The table below lists the lattice parameter a, product of resistivity and mean free path and basal-plane Drude plasma energy of 6 crystals with the hcp structure, all calculated with PBE+rVV10L in VASP.

```json
[
  {"crystal": "Y", "a (Å)": 3.635, "resistivity × mean free path (×10⁻¹⁶ Ω m²)": 10.313, "basal-plane Drude plasma energy (eV)": 3.35},
  {"crystal": "Mg", "a (Å)": 3.194, "resistivity × mean free path (×10⁻¹⁶ Ω m²)": 9.586, "basal-plane Drude plasma energy (eV)": 7.56},
  {"crystal": "Ag", "a (Å)": 2.909, "resistivity × mean free path (×10⁻¹⁶ Ω m²)": 8.465, "basal-plane Drude plasma energy (eV)": 9.01},
  {"crystal": "Re", "a (Å)": 2.769, "resistivity × mean free path (×10⁻¹⁶ Ω m²)": 5.993, "basal-plane Drude plasma energy (eV)": 6.90},
  {"crystal": "Os", "a (Å)": 2.748, "resistivity × mean free path (×10⁻¹⁶ Ω m²)": 5.590, "basal-plane Drude plasma energy (eV)": 7.90},
  {"crystal": "Ru", "a (Å)": 2.709, "resistivity × mean free path (×10⁻¹⁶ Ω m²)": 4.632, "basal-plane Drude plasma energy (eV)": 8.40}
]
```

The product of resistivity and mean free path ranges from 4.632 ×10⁻¹⁶ Ω m² for Ru up to 10.313 ×10⁻¹⁶ Ω m² for Y. Ordered by product of resistivity and mean free path, the crystals appear in precisely the order they take when ordered by lattice parameter a.